Table of crystals of space group P4/nmm that contain fluorine with their density, lattice parameter c and volume per atom

The table lists the density, lattice parameter c and volume per atom of 6 crystals of space group P4/nmm that contain fluorine, calculated with CHGNet 0.3.0 in the chgnet package. The calculations do not produce the mean atomic mass. It follows from the formula.

\begin{tabular}{lrrrr}
\hline
crystal & density (g/cm³) & c (Å) & mean atomic mass (u) & volume per atom (Å³) \\
\hline
MnPbAsF & 7.9 & 9.628 & 89 & 18.74 \\
SrCuTeF & 5.7 & 9.566 & 74 & 21.61 \\
BaMnSbF & 5.3 & 10.067 & 83 & 25.96 \\
BaCoSbF & 6.1 & 9.579 & 84 & 23.11 \\
BaCdSbF & 6.0 & 10.379 & 98 & 27.10 \\
PbClF & 6.9 & 7.217 & 87 & 20.97 \\
\hline
\end{tabular}

Crystals with a larger lattice parameter c mostly have a larger volume per atom as well. The tendency does not hold for MnPbAsF and SrCuTeF. Although MnPbAsF has a larger lattice parameter c (9.628 Å against 9.566 Å), its volume per atom is smaller than that of SrCuTeF (18.74 Å³ against 21.61 Å³). Of all entries, BaCdSbF has the largest lattice parameter c, at 10.379 Å, and PbClF the smallest lattice parameter c, at 7.217 Å.